The table below lists the volume per atom and density of 7 crystals of three elements, all calculated with PBEsol in VASP.

| crystal | volume per atom (Å³) | density (g/cm³) |
|---|---|---|
| Na2LiSb (Heusler) | 24.071 | 3.0 |
| Lu3ScOs8 (P3m1) | 16.843 | 17.2 |
| TaNb2W3 (Amm2) | 16.492 | 15.4 |
| NbAl10Mo (P312) | 15.578 | 4.1 |
| CoPd2Si6 (Immm) | 14.544 | 5.6 |
| TiWC2 (P3m1) | 11.977 | 8.9 |
| Ta2MoC3 (C2/m) | 10.712 | 12.8 |

Knowing the density of a crystal here tells us little about its volume per atom, since the two do not appear to be related in any clear way. A useful relation to keep in mind is that the density equals the mean atomic mass over the volume per atom. If the mass is given in u and the volume in Å³, the factor 1.6605 converts the result to g/cm³. In this set, no crystal exceeds Na2LiSb in volume per atom (24.071 Å³), and none falls below Ta2MoC3 (10.712 Å³).